# Crystals that contain nitrogen: Debye temperature and Young's modulus

For 8 crystals that contain nitrogen we calculated the Debye temperature and Young's modulus with PBEsol in the unnamed code, and the results are gathered in the table below.

```
crystal   structure  elastic Debye temperature (K)  Young's modulus (GPa)
Ti3CrN4       Pm-3m                            895                  456.6
TiCr3N4       Pm-3m                            811                  395.8
Nb2VCN2        Amm2                            780                  490.7
Si3Sn3N8       Imm2                            680                  316.8
Zn2GaPN4        I-4                            650                  266.2
Hf3VN4        Pm-3m                            550                  414.2
ZrTi2N         Cmmm                            542                  227.8
Y3InN         Pm-3m                            401                  168.5
```

Looking at the Young's modulus, the values span from 168.5 GPa for Y3InN to 490.7 GPa for Nb2VCN2. There is a general tendency for the Young's modulus to be higher in crystals whose Debye temperature is higher, with some exceptions. The tendency does not hold for Si3Sn3N8 and Hf3VN4. Although the Debye temperature of Si3Sn3N8 is higher (680 K against 550 K), its Young's modulus is lower than that of Hf3VN4 (316.8 GPa against 414.2 GPa). Hf3VN4 and ZrTi2N match closely in Debye temperature (550 K versus 542 K) but are well apart in Young's modulus, where Hf3VN4 has 414.2 GPa and ZrTi2N has 227.8 GPa.